# Change in volume per atom and distance to the site's neighbours for titanium-doped crystals that contain oxygen

This table collects calculated change in volume per atom and distance to the site's neighbours for 7 titanium-doped crystals that contain oxygen, obtained with r2SCAN as implemented in VASP 6.6.1.

| crystal | crystal structure | defect | change in volume (%) | mean distance to neighbours (Å) |
|---|---|---|---|---|
| YCuO2 | R-3m | Ti-doped, cell of 28 atoms | -3.404 | 2.10 |
| SrBi2O6 | P-31m | Ti-doped, cell of 27 atoms | -2.312 | 1.98 |
| Mg2SiSnO6 | R3 | Ti-doped, cell of 40 atoms | -1.182 | 1.98 |
| KNbO3 | R3m | Ti-doped, cell of 35 atoms | -1.126 | 1.88 |
| Zr3HfO8 | Pmm2 | Ti-doped, cell of 24 atoms | -0.696 | 1.88 |
| BiVO4 | I4_1/amd | Ti-doped, cell of 36 atoms | -0.447 | 1.82 |
| IrO2 | rutile | Ti-doped, cell of 24 atoms | -0.097 | 1.96 |

Where the change in volume per atom is larger, the distance to the site's neighbours is in most cases smaller. One case against the tendency: Ti-doped IrO2, with a larger change in volume per atom than Ti-doped KNbO3 (-0.097 % against -1.126 %), has a distance to the site's neighbours of 1.96 Å, which is larger than the 1.88 Å of Ti-doped KNbO3. Among these crystals, the largest distance to the site's neighbours belongs to Ti-doped YCuO2, at 2.10 Å, and the smallest to Ti-doped BiVO4, at 1.82 Å.